## Ionisation energy, minimum direct gap and electron affinity of films that contain selenium

For each of 11 films that contain selenium, the ionisation energy, minimum direct gap and electron affinity were calculated with PBE+D3(BJ), using GPAW, and are entered in the table. Before these runs the structures were relaxed with a different method, PBEsol.

```
crystal           crystal structure                     film  ionisation energy (eV)  minimum direct gap (eV)  electron affinity (eV)
CdSe(10-10)                       –  15 Å, Se at the surface                   5.673                     1.11                   4.563
Zn2TeSe(10-10)                    –   7 Å, Se at the surface                   5.661                     1.89                   3.768
MgZnSe2(11-20)                  R3m                    6.1 Å                   5.825                     2.34                   3.481
MgSe(10-10)                wurtzite                   14.6 Å                   6.210                     2.64                   3.568
Zn3Se2S(100)                 Cmc2_1                   11.7 Å                   5.884                     2.21                   3.674
Sb4Te5Se(010)                  C2/m                    8.5 Å                   4.532                     0.73                   3.914
BeCdSeS(11-20)                  R3m                    5.8 Å                   5.979                     2.36                   3.637
BiSb3Te5Se(010)                  Cm                    8.5 Å                   4.544                     0.90                   3.768
Cd2Hg3Te4Se(100)               Imm2                    9.1 Å                   5.092                     0.93                   4.160
GaAgTeSe(11-20)                P3m1                    3.8 Å                   5.660                     1.76                   3.896
ZnCdSeS(11-20)                  R3m                   12.0 Å                   5.651                     1.53                   4.118
```

Range of minimum direct gap: from 0.73 eV for Sb4Te5Se(010) up to 2.64 eV for MgSe(10-10). On the whole, crystals with a larger minimum direct gap also have a higher ionisation energy, though not without exception. Compare GaAgTeSe(11-20) with CdSe(10-10): GaAgTeSe(11-20) has the larger minimum direct gap (1.76 eV against 1.11 eV) but the lower ionisation energy (5.660 eV against 5.673 eV). Split by whether they contain tellurium: 5 crystals do, with a mean minimum direct gap of 1.24 eV, and the rest average 2.03 eV.